Density and density of states near the Fermi level of crystals of space group I4/mmm that contain silicon

Here we look at 20 crystals of space group I4/mmm that contain silicon. Their density and density of states near the Fermi level were calculated with PBEsol in GPAW and are given in the table.

```
crystal,density (g/cm³),DOS within 0.2 eV of the Fermi level (states/eV per atom)
TiSi2,4.1,0.77
CoNi2Si6,5.0,0.15
CoSi2,5.4,0.35
SrCo2Si2,5.4,0.45
SiGe2,5.5,0.43
YNi2Si2,6.0,0.61
LaCu2Si2,6.4,0.28
SrPd2Si2,6.5,0.56
CeCu2Si2,6.8,1.42
CeNi2Si2,6.9,1.20
CeCo2Si2,7.1,1.37
Si2Pb,7.1,0.46
LuNi2SiB2,7.7,0.35
LuNi2Si2,8.2,0.60
HfNi2Si2,8.8,0.52
HfPd2Si2,9.6,0.49
YIr2Si2,10.9,0.34
LuIr2Si2,12.9,0.33
Pt2Si,15.1,0.25
Re2Si,16.5,0.41
```

Knowing the density of a crystal here tells us little about its density of states near the Fermi level. Of the crystals in the table, CeCu2Si2 has the highest density of states near the Fermi level, at 1.42 states/eV per atom, and CoNi2Si6 has the lowest density of states near the Fermi level, at 0.15 states/eV per atom.